Crystals of space group Immm: minimum optical phonon frequency, maximum zone-centre phonon frequency without LO shift and density

This table contains 12 crystals of space group Immm and their minimum optical phonon frequency, maximum zone-centre phonon frequency without LO shift and density, each calculated with PBE in CP2K.

| crystal | min. optical phonon at Γ (cm⁻¹) | max. phonon at Γ, no LO shift (cm⁻¹) | density (g/cm³) |
|---|---|---|---|
| TiSi2 | 200.79 | 303 | 4.074 |
| Ti2NbCN2 | 188.81 | 645 | 6.220 |
| HfSi2 | 144.37 | 275 | 8.073 |
| Si2GeSnO8 | 133.64 | 842 | 5.397 |
| AuPd2 | 97.32 | 169 | 13.970 |
| Al6Co2Pt | 92.86 | 347 | 5.505 |
| CoPt2Si6 | 87.00 | 382 | 7.558 |
| HfTiGe2O8 | 80.32 | 789 | 6.388 |
| HfSi2SnO8 | 66.69 | 839 | 6.476 |
| CuPd3Sn2 | 58.03 | 184 | 9.563 |
| AgAuBi2 | 23.86 | 146 | 11.204 |
| SnPb2S3 | -75.79 | 198 | 6.560 |

Across the table, the maximum zone-centre phonon frequency without LO shift generally falls as the density rises. The tendency does not hold for HfSi2SnO8 and TiSi2. The density of HfSi2SnO8 is higher, 6.476 g/cm³ against 4.074 g/cm³, but its maximum zone-centre phonon frequency without LO shift, 839 cm⁻¹, is higher than that of TiSi2, 303 cm⁻¹. Although HfSi2SnO8 and SnPb2S3 differ little in density, with 6.476 g/cm³ and 6.560 g/cm³, the maximum zone-centre phonon frequency without LO shift is 839 cm⁻¹ for HfSi2SnO8 and 198 cm⁻¹ for SnPb2S3. Of the crystals listed, AuPd2 has the highest density (13.970 g/cm³) and TiSi2 the lowest density (4.074 g/cm³). Averaged over the 3 crystals that contain titanium, the density is 5.561 g/cm³, against 8.256 g/cm³ for the rest. PBE usually gives volumes slightly larger than measured, and therefore densities slightly too low. Negative entries in the phonon frequency table denote imaginary frequencies. Where they occur, the structure is not stable in the given form. Some of these crystals exist only on paper, and calculations of this type do not tell whether all of them can be made.